## Table of work function, energy above the bulk and density of states near the Fermi level for sheets that contain tantalum

This table gives work function, energy above the bulk and density of states near the Fermi level for 14 sheets that contain tantalum. They were computed in VASP at the PBE+D3(BJ) level.

```
crystal	form	work function (eV)	energy above the bulk (J/m²)	DOS within 0.2 eV of the Fermi level (states/eV per atom)
Ta2PdSe6	single layer	5.11	0.53	0.15
Ta2PdS6	single layer	5.46	0.51	0.16
TaSn3Se8	single layer	5.26	0.38	0.16
ZrTaSnS6	single layer	5.54	0.41	0.24
Ta2CS2	single layer	5.31	0.63	0.27
TaSbSe4	single layer	5.36	0.45	0.28
Hf3TaSe5S3	2 layers	5.09	0.48	0.28
ZrHfTaS6	2 layers	5.25	0.48	0.31
Ta2SiS2	single layer	5.02	0.58	0.35
HfTaSe2S2	single layer	4.93	0.51	0.36
LiTa2S4	single layer	5.75	0.62	0.36
TaSnSe4	3 layers	5.30	0.47	0.41
TaWS4	3 layers	5.83	0.62	0.41
TiTaSe2S2	single layer	5.05	0.55	0.46
```

The work function is largest for TaWS4 (5.83 eV) and smallest for HfTaSe2S2 (4.93 eV). No clear connection between the work function and the density of states near the Fermi level appears in these data. Averaged over the 7 crystals that contain selenium, the work function is 5.16 eV. For the rest it is 5.45 eV. Although their work functions are close (5.31 eV for Ta2CS2, 5.30 eV for TaSnSe4), the density of states near the Fermi level of Ta2CS2 is 0.27 states/eV per atom and that of TaSnSe4 is 0.41 states/eV per atom.